Work function and density of states near the Fermi level of films with (100) faces

This report covers 15 films with (100) faces. Their work function and density of states near the Fermi level were obtained from PBE calculations carried out with VASP. Before these calculations, the structures had already been relaxed with PBEsol.

| crystal | crystal structure | film | work function (eV) | DOS within 0.2 eV of the Fermi level (states/eV per atom) |
|---|---|---|---|---|
| TiNbO4(100) | I-4m2 | 7.8 Å | 3.774 | 0.19 |
| In2BAsP2(100) | I-4m2 | 7.6 Å | 4.519 | 0.19 |
| ZrNiSi2(100) | Pmn2_1 | 7.7 Å | 4.007 | 0.34 |
| PdPtGe2(100) | Pmn2_1 | 3.6 Å | 4.858 | 0.37 |
| NiPdGe2(100) | Pmn2_1 | 5.3 Å | 4.312 | 0.45 |
| ZrHf2Si3(100) | – | 10 Å, Zr at the surface | 2.636 | 0.56 |
| NiPtSiGe(100) | Pmn2_1 | 3.5 Å | 4.809 | 0.57 |
| GaNi2As(100) | Pmn2_1 | 5.1 Å | 4.670 | 0.66 |
| Hf2Pd(100) | I4/mmm | 9.8 Å | 3.683 | 0.79 |
| RhTe2(100) | Pnnm | 10.8 Å | 4.587 | 0.80 |
| NbSiAs(100) | P4/nmm | 5.2 Å | 4.512 | 0.81 |
| TaNb(100) | Cmmm | 8.2 Å | 3.629 | 0.90 |
| FeNi(100) | C2/m | 16.2 Å | 4.877 | 0.95 |
| Ca3TlHg(100) | – | 8 Å, Tl at the surface | 3.094 | 0.99 |
| TiCoNiSi2(100) | I-4m2 | 5.4 Å | 4.571 | 1.17 |

In this table the work function and the density of states near the Fermi level show no clear relation to each other. If we split the table into the 6 crystals that contain nickel and the rest, the mean work function comes out at 4.541 eV and 3.921 eV respectively.